# Computed mean nearest-neighbour distance, density and band gap of crystals of space group P-4m2

We computed mean nearest-neighbour distance, density and band gap with rSCAN in VASP for 8 crystals of space group P-4m2, and the table gives the results.

```
crystal     mean nearest-neighbour distance (Å)  density (g/cm³)  band gap (eV)
Ta2Fe2BiSb                               2.5808           12.525          1.055
Hg2SeS                                   2.6053            7.626          0.000
SiGe2Pb                                  2.5198            6.031          0.000
CdPbP2                                   2.5810            5.859          0.000
CdSnP2                                   2.5432            4.784          0.299
GaAlAs2                                  2.4555            4.481          1.426
Li2NbSe2                                 2.5495            4.294          0.000
B2PN                                     1.7343            3.193          0.727
```

- As a rule, crystals with a higher density here also have a larger mean nearest-neighbour distance, though not every pair follows it.
- The tendency does not hold for SiGe2Pb compared with Li2NbSe2. Although the density of SiGe2Pb is higher, at 6.031 g/cm³ against 4.294 g/cm³, its mean nearest-neighbour distance of 2.5198 Å is smaller than the 2.5495 Å of Li2NbSe2.
- The largest mean nearest-neighbour distance in the table belongs to Hg2SeS (2.6053 Å), the smallest to B2PN (1.7343 Å).